# Tabulated minimum optical phonon frequency and elastic constant C12 of crystals of space group P3m1

The table below lists the minimum optical phonon frequency and elastic constant C12 of 8 crystals of space group P3m1, calculated with PET-MAD-S 1.6 in UPET.

| crystal | min. optical phonon at Γ (cm⁻¹) | C12 (GPa) |
|---|---|---|
| Sc2AlGa3N6 | 86 | 148.48 |
| Ga3P2N | 77 | 63.97 |
| SiGe7 | 50 | 41.98 |
| InB2P3 | 33 | 64.74 |
| Ga2In4Sb3P3 | 26 | 32.06 |
| Al5In3Sb8 | 21 | 34.11 |
| MgCd7Se2S6 | 19 | 50.12 |
| SiPb3 | 15 | 29.59 |

With 148.48 GPa, the elastic constant C12 of Sc2AlGa3N6 is the highest in the table. That of SiPb3, 29.59 GPa, is the lowest. In general, a higher elastic constant C12 goes with a higher minimum optical phonon frequency, although the trend is not strict. MgCd7Se2S6 and Ga2In4Sb3P3 run against this tendency. MgCd7Se2S6 has the higher elastic constant C12 of the two (50.12 GPa and 32.06 GPa), while its minimum optical phonon frequency is lower (19 cm⁻¹ and 26 cm⁻¹). Averaged over the 3 crystals that contain gallium, the elastic constant C12 is 81.50 GPa. For the remaining crystals the mean is 44.11 GPa. With an elastic constant C12 of 63.97 GPa for Ga3P2N and 64.74 GPa for InB2P3, the two crystals are almost equal in this respect. Their minimum optical phonon frequency, however, is 77 cm⁻¹ and 33 cm⁻¹.